Calculated with LDA in PySCF, the minimum direct gap, ionisation energy and electron affinity of 10 films that contain selenium are collected in the table below. All geometries come from an earlier relaxation with r2SCAN.

| crystal | crystal structure | film | minimum direct gap (eV) | ionisation energy (eV) | electron affinity (eV) |
|---|---|---|---|---|---|
| CdSe(110) | zinc blende | 4.4 Å | 1.9 | 5.966 | 4.1 |
| Pb2SeS(100) | P4/nmm | 4.2 Å | 1.6 | 5.052 | 3.6 |
| Cd3SeS2(110) | Cmc2_1 | 12.6 Å | 1.4 | 6.048 | 4.7 |
| SnPb2Se3(100) | I4/mmm | 4.3 Å | 1.3 | 5.015 | 3.8 |
| Ag3PSe4(100) | Pmn2_1 | 7.8 Å | 1.3 | 5.663 | 4.4 |
| Ge2TeSe(010) | Cm | 6.1 Å | 0.9 | 5.248 | 4.4 |
| PtSnSe(001) | P2_13 | 6.4 Å | 0.8 | 5.542 | 4.8 |
| Pb7SeS6(100) | C2/m | 8.6 Å | 0.6 | 4.921 | 4.4 |
| Cd2SeS(100) | P4/nmm | 8.0 Å | 0.6 | 5.560 | 4.9 |
| HgSe(110) | zinc blende | 8.7 Å | 0.6 | 5.432 | 4.8 |

Where electron affinity is larger, minimum direct gap is usually smaller. Compare Cd3SeS2(110) with Ge2TeSe(010). The electron affinity of Cd3SeS2(110) is larger (4.7 eV against 4.4 eV), yet its minimum direct gap (1.4 eV) is larger than that of Ge2TeSe(010) (0.9 eV).